## Shear modulus, bulk modulus and mean nearest-neighbour distance computed for a set of crystals that contain tin

For this entry we calculated the shear modulus, bulk modulus and mean nearest-neighbour distance of 19 crystals that contain tin, using MACE-MPA-0 as implemented in MACE. Whether all of these crystals can be made is not something these calculations reveal. Some of them exist only on paper.

```
crystal,structure,shear modulus (GPa),bulk modulus (GPa),mean nearest-neighbour distance (Å)
In3Sn,I4/mmm,4.0,33.49,3.375
CsSnPbCl5,Fmmm,5.4,9.82,2.831
Na2Sn5Bi,I4/mmm,12.8,38.78,3.356
CuAu5Sn6,P-3m1,16.0,71.72,2.801
Y4Pt4GeSn3,P-43m,18.9,62.01,2.850
Sn5Te2Se3,R-3m,20.4,42.74,3.066
La3Sn,Cu3Au type,23.4,38.79,3.567
NiPd2Sn4,Cm,32.1,88.85,2.718
CuPtSn2,Pnnm,32.9,98.25,2.675
GeSnS2O2,Cmmm,35.5,79.41,2.178
LaTaSn2O6,C2/m,39.5,85.93,2.101
Co4GeSn,P-6m2,40.2,182.48,2.415
Co2AuSn,P4/mmm,45.2,131.43,2.703
Mn2FeSn,Ama2,47.0,81.52,2.529
MgGaInSnN4,Pm,61.6,124.98,2.043
Nb6SnPb,Pm-3,64.7,135.15,2.737
Zr2GeSnO8,I-42m,66.7,205.22,1.973
ZrSi5SnC5,Cm,69.5,144.01,1.941
HfSiGeSnO8,Cmmm,115.2,209.50,1.878
```

No crystal in the table has a shear modulus above that of HfSiGeSnO8 (115.2 GPa) or below that of In3Sn (4.0 GPa). There is a rough trend in the table: a higher bulk modulus mostly comes with a higher shear modulus. For CuAu5Sn6 and La3Sn the rule breaks down. The bulk modulus is 71.72 GPa for CuAu5Sn6 and 38.79 GPa for La3Sn, while the shear modulus is 16.0 GPa for CuAu5Sn6 and 23.4 GPa for La3Sn, so the shear modulus of CuAu5Sn6 is lower.